Electron mean free path at 300 K, mean nearest-neighbour distance and density for a set of crystals that contain zirconium

The table below lists the electron mean free path at 300 K, mean nearest-neighbour distance and density of 9 crystals that contain zirconium, as calculated with r2SCAN in the unnamed plane-wave code.

```
crystal	electron mean free path at 300 K (nm)	mean nearest-neighbour distance (Å)	density (g/cm³)
ZrTi2C (Cmmm)	4.2	2.1578	5.2
Zr4C3N (Pm-3m)	10.6	2.3399	6.7
ZrTi2O (Cmmm)	5.9	2.1452	5.7
Sc2ZrN3 (P-3m1)	9.5	2.2561	5.3
ZrNi2Si2 (I4/mmm)	8.5	2.3808	6.5
Zr3O (P6_322)	2.2	2.2730	6.7
Zr2Si (P-62m)	6.5	2.7866	5.9
Zr3CN2 (P-3m1)	6.0	2.2964	7.0
ZrTi2N (Cmmm)	9.9	2.1191	5.5
```

The electron mean free path at 300 K ranges from 2.2 nm for Zr3O to 10.6 nm for Zr4C3N. The values of the mean nearest-neighbour distance and of the electron mean free path at 300 K show no evident relation to each other in this table.

Taken together, the 4 crystals that contain nitrogen give a mean electron mean free path at 300 K of 9.0 nm, the remaining ones a mean of 5.5 nm. For ZrTi2O and ZrTi2N, the mean nearest-neighbour distance is almost equal (2.1452 Å and 2.1191 Å), while the electron mean free path at 300 K is clearly not (5.9 nm and 9.9 nm).